Minimum optical phonon frequency, formation energy, density and maximum zone-centre phonon frequency without LO shift for a set of crystals that contain platinum

The table below lists the minimum optical phonon frequency, formation energy, density and maximum zone-centre phonon frequency without LO shift of 15 crystals that contain platinum. All values were calculated with PET-OMat-S in UPET.

| crystal | min. optical phonon at Γ (cm⁻¹) | formation energy (eV/atom) | density (g/cm³) | max. phonon at Γ, no LO shift (cm⁻¹) |
|---|---|---|---|---|
| PtRu7 (Im-3m) | −237 | 0.588 | 12.9 | 201.5 |
| Cu4Ag3Pt (R3m) | 29 | 0.036 | 11.0 | 245.4 |
| Co3NiPdPt (Pmm2) | 78 | 0.000 | 11.8 | 240.8 |
| FeNi2Pt (R3m) | 71 | −0.014 | 12.2 | 273.3 |
| Fe2Co3Pt (Cmmm) | −52 | −0.033 | 11.0 | 272.8 |
| CoPt (NiAs type) | 66 | −0.038 | 15.5 | 229.7 |
| MnFe5Co2Pt2 (P4/mmm) | 51 | −0.048 | 11.3 | 263.1 |
| Cu5Pt (Pmmm) | 67 | −0.064 | 11.3 | 232.4 |
| Fe2Co2Pt3 (I4mm) | 57 | −0.112 | 14.5 | 253.7 |
| Mn3Pt2Re3 (Amm2) | 99 | −0.148 | 17.0 | 245.1 |
| Mn6PtIr (P-6m2) | 89 | −0.199 | 12.7 | 260.8 |
| Pt2P (antifluorite) | 118 | −0.252 | 14.6 | 203.6 |
| Ti4NiPt3Si8 (Pm) | 58 | −0.500 | 7.2 | 435.8 |
| Al5Co2Pt3 (Cmmm) | 33 | −0.779 | 10.2 | 352.4 |
| BaPtS3 (P6_3/mmc) | −30 | −0.978 | 5.8 | 350.6 |

The density and the maximum zone-centre phonon frequency without LO shift tend to move in opposite directions. The tendency does not hold for FeNi2Pt and Cu4Ag3Pt: FeNi2Pt has the higher density, 12.2 g/cm³ against 11.0 g/cm³, but a higher maximum zone-centre phonon frequency without LO shift, 273.3 cm⁻¹ against 245.4 cm⁻¹. The density ranges from 5.8 g/cm³ for BaPtS3 to 17.0 g/cm³ for Mn3Pt2Re3. Some frequencies in the table carry a negative sign. These entries stand for imaginary modes. Their presence shows that the structure is not stable in this form.